# Listing of maximum atomic spin moment and maximum gap near the Fermi level for point defects in crystals that contain gallium

The maximum atomic spin moment and maximum gap near the Fermi level of 8 point defects in crystals that contain gallium follow, all computed in VASP 6.6.1 with PBEsol.

| crystal | crystal structure | defect | max. spin moment of an atom (μB) | max. gap near the Fermi level (eV) |
|---|---|---|---|---|
| SrLi3GaTe4 | P-43m | Hg-doped, cell of 36 atoms | 0.06 | 0.9 |
| YGa2InN4 | I-4 | Ca-doped, cell of 32 atoms | 0.15 | 1.1 |
| GaAl3N4 | P-43m | Si-doped, cell of 32 atoms | 0.20 | 1.2 |
| LiGaSeS | Pmn2_1 | Pb-doped, cell of 32 atoms | 0.24 | 0.8 |
| ScZnGaO4 | R3m | Ga vacancy, cell of 27 atoms | 0.29 | 2.6 |
| GaInO3 | R-3 | Ga vacancy, cell of 39 atoms | 0.37 | 1.5 |
| GaAlN2 | P3m1 | Al vacancy (site 1 of 2), cell of 31 atoms | 0.40 | 1.7 |
| GdGa3O6 | Cm | 8.33% N | 6.80 | 1.6 |

As a rule, where the maximum gap near the Fermi level is larger, the maximum atomic spin moment is larger too. Compare Ca-doped YGa2InN4 with Pb-doped LiGaSeS: the maximum gap near the Fermi level of Ca-doped YGa2InN4 is larger at 1.1 eV (against 0.8 eV), but its maximum atomic spin moment of 0.15 μB is smaller than the 0.24 μB of Pb-doped LiGaSeS. Another case: the Ga vacancy in ScZnGaO4 shows a larger maximum gap near the Fermi level than GdGa3O6 with 8.33% N does (2.6 eV and 1.6 eV), and still its maximum atomic spin moment, at 0.29 μB, is smaller than the 6.80 μB of GdGa3O6 with 8.33% N. Splitting the table gives a mean maximum atomic spin moment of 2.49 μB for the 3 crystals that contain oxygen and 0.21 μB for the rest. The largest maximum atomic spin moment belongs to GdGa3O6 with 8.33% N (6.80 μB), the smallest to Hg-doped SrLi3GaTe4 (0.06 μB).